## Calculated density, lattice parameter a and formation energy of crystals of space group P422 that contain sulfur

This table holds 7 crystals of space group P422 that contain sulfur. The density, lattice parameter a and formation energy shown for each were calculated with PBE in VASP 6.6.1.

| crystal | density (g/cm³) | a (Å) | formation energy (eV/atom) |
|---|---|---|---|
| ZrWS8 | 4.6 | 5.545 | -0.5098 |
| TaSbS8 | 4.2 | 5.609 | -0.2242 |
| TaVS8 | 4.4 | 5.471 | -0.4578 |
| TaSnS8 | 4.1 | 5.570 | -0.2608 |
| HfWS8 | 5.3 | 5.541 | -0.4962 |
| TaNbS8 | 4.6 | 5.554 | -0.5410 |
| CaAl4PbS8 | 3.2 | 7.363 | -1.1740 |

As a rule, where the lattice parameter a is larger, the density is lower. Compare ZrWS8 with TaVS8: with lattice parameter a values of 5.545 Å and 5.471 Å, the lattice parameter a of ZrWS8 is larger. Its density, however, is higher, at 4.6 g/cm³ against 4.4 g/cm³.

With PBE, volumes usually come out slightly larger than measured, which makes the densities slightly too low.